Elastic constant C11 and shear modulus in a set of crystals of space group R-3m

Here we look at 12 crystals of space group R-3m. Their elastic constant C11 and shear modulus were calculated with PBEsol in the unnamed plane-wave code and are given in the table.

```
crystal	C11 (GPa)	shear modulus (GPa)
Hf2AlN	312.0	94.60
Mg3ZnGe2O8	302.9	91.30
LiNiO2	228.9	36.88
SrNiCl6	16.9	9.61
Sc2Ni3S2	175.3	50.56
AlPd	223.1	58.18
BaPbO2	53.2	15.88
Sn2TeSe	91.7	31.07
HfZn3Ga3	188.4	50.79
Zr3NbC2N2	507.7	184.40
Y3AlN4	314.7	100.19
CuBiO2	134.9	19.10
```

The highest shear modulus belongs to Zr3NbC2N2 (184.40 GPa). The lowest shear modulus belongs to SrNiCl6 (9.61 GPa). On the whole, the elastic constant C11 goes up with the shear modulus: where the shear modulus is higher, the elastic constant C11 tends to be higher too.

Not every pair fits. HfZn3Ga3 has a shear modulus of 50.79 GPa and LiNiO2 one of 36.88 GPa, so the shear modulus of HfZn3Ga3 is higher, but the elastic constant C11 of HfZn3Ga3 is lower: 188.4 GPa, compared with 228.9 GPa for LiNiO2. Averaged over the 3 crystals that contain nitrogen, the shear modulus is 126.40 GPa. For the rest it is 40.37 GPa.